Point defects in crystals that contain bismuth: gap between filled and empty levels and maximum atomic spin moment

For 9 point defects in crystals that contain bismuth, the table gives the gap between filled and empty levels and maximum atomic spin moment as calculated in CP2K 2026.2 at the LDA level. These calculations start from structures relaxed with PBE.

| crystal | crystal structure | defect | gap between filled and empty levels (eV) | max. spin moment of an atom (μB) |
|---|---|---|---|---|
| ScFeBi2O6 | R3 | Pb-doped, cell of 30 atoms | 0.0 | 4.08 |
| BiFeO3 | R3c | F interstitial, cell of 31 atoms | 0.4 | 3.91 |
| FeBiSO2 | P4mm | Bi-on-Fe antisite, cell of 30 atoms | 0.0 | 3.81 |
| NaBiBr2F2 | P4mm | Br-on-Na antisite, +2% biaxial strain in the (001) plane, cell of 24 atoms | 0.3 | 1.03 |
| Ti4Bi2O11 | C2/m | Si-doped, cell of 34 atoms | 0.6 | 0.71 |
| Bi2SeO2 | I4/mmm | As-doped, cell of 25 atoms | 0.0 | 0.52 |
| RbBiF6 | R-3 | F interstitial, +2% biaxial strain in the (0001) plane, cell of 25 atoms | 1.0 | 0.49 |
| NaBiS2 | R-3m | S-on-Bi antisite, cell of 28 atoms | 0.1 | 0.38 |
| Sc2AlBiO6 | R3 | Bi vacancy, cell of 39 atoms | 0.2 | 0.17 |

Knowing the maximum atomic spin moment of a crystal in this table tells little about its gap between filled and empty levels.